Crystals of space group P-4m2: elastic constant C12 and minimum direct gap

For 12 crystals of space group P-4m2, the following table gives the elastic constant C12 and minimum direct gap as calculated with LDA in CP2K.

\begin{tabular}{lrr}
\hline
crystal & C12 (GPa) & minimum direct gap (eV) \\
\hline
Zn3CdO4 & 94.20 & 0.2 \\
Si5Sn3 & 27.21 & 0.3 \\
Al2GaInSb4 & 22.62 & 0.6 \\
GaBP2 & 35.53 & 0.6 \\
Zn2TeSe & 29.68 & 0.9 \\
ZrTiCo2Sb2 & 122.87 & 1.2 \\
SiSnS4 & 0.68 & 1.3 \\
CdHgI4 & 7.14 & 1.4 \\
ZrTiCo2As2 & 121.19 & 1.4 \\
SiGeS4 & -2.65 & 1.4 \\
AlGa3P4 & 32.89 & 1.5 \\
GePbC2 & 30.54 & 1.9 \\
\hline
\end{tabular}

Comparing the elastic constant C12 with the minimum direct gap, we see no consistent pattern in this table. GePbC2 has the largest minimum direct gap in the table, 1.9 eV, and Zn3CdO4 has the smallest, 0.2 eV.